Tabulated distance to the site's neighbours, change in volume per atom and gap between filled and empty levels for yttrium-doped crystals

The table below lists the distance to the site's neighbours, change in volume per atom and gap between filled and empty levels of 8 yttrium-doped crystals. All values were calculated with PBEsol using the unnamed plane-wave code.

| crystal | crystal structure | defect | mean distance to neighbours (Å) | change in volume (%) | gap between filled and empty levels (eV) |
|---|---|---|---|---|---|
| InSb | zinc blende | Y-doped, cell of 32 atoms | 2.958 | 1.206 | 0.00 |
| Sr2GeO4 | Ama2 | Y-doped, cell of 28 atoms | 2.198 | 0.738 | 0.29 |
| Gd2O3 | P-3m1 | Y-doped, cell of 30 atoms | 2.365 | -0.366 | 3.02 |
| Hf3N4 | I-43d | Y-doped, cell of 28 atoms | 2.387 | 1.679 | 0.00 |
| InN | wurtzite | Y-doped, cell of 48 atoms | 2.229 | 0.587 | 0.03 |
| InP | zinc blende | Y-doped, cell of 32 atoms | 2.672 | 1.291 | 0.78 |
| ZrSiO4 | I4_1/amd | Y-doped, cell of 48 atoms | 2.301 | 1.517 | 0.00 |
| SrSiO3 | cubic perovskite | Y-doped, cell of 40 atoms | 2.534 | 1.690 | 0.00 |

The change in volume per atom and the gap between filled and empty levels are broadly related in the opposite sense, a larger change in volume per atom usually going with a smaller gap between filled and empty levels. An exception is provided by Y-doped InP and Y-doped InN. The change in volume per atom is larger for Y-doped InP, at 1.291 % compared with 0.587 %, yet the gap between filled and empty levels of Y-doped InP is larger, at 0.78 eV compared with 0.03 eV.